## Results for crystals of space group P6_3/mmc: volume per atom and density

This table lists the volume per atom and density of 10 crystals of space group P6_3/mmc, calculated with PBE in the unnamed plane-wave code. The mean atomic mass isn't a calculated result. It follows directly from the formula.

| crystal | volume per atom (Å³) | density (g/cm³) | mean atomic mass (u) |
|---|---|---|---|
| BaSr2 | 57.4 | 3.0 | 104.19 |
| KW3 | 31.7 | 7.7 | 147.65 |
| Sb2As2C | 28.5 | 4.7 | 81.08 |
| Si2Bi | 28.5 | 5.1 | 88.38 |
| CoSn | 21.0 | 7.0 | 88.82 |
| Mo2Bi | 20.9 | 10.6 | 133.63 |
| VHg2 | 19.5 | 12.9 | 150.71 |
| Ta3Ga | 17.6 | 14.5 | 153.14 |
| Pd | 15.3 | 11.5 | 106.42 |
| Ir2Ru3 | 14.1 | 16.2 | 137.53 |

There is a general tendency here: the volume per atom is mostly smaller where the density is higher. Not every pair fits. The density of KW3 is higher than that of Sb2As2C (7.7 g/cm³ against 4.7 g/cm³), and still the volume per atom of KW3 is larger (31.7 Å³ against 28.5 Å³). KW3 has the larger volume per atom but is still the denser of the two. Its atoms are heavier on average, at 147.65 u compared with 81.08 u for Sb2As2C. Because density is mean atomic mass divided by volume per atom, that is enough to put KW3 ahead. The volume per atom ranges from 14.1 Å³ for Ir2Ru3 up to 57.4 Å³ for BaSr2.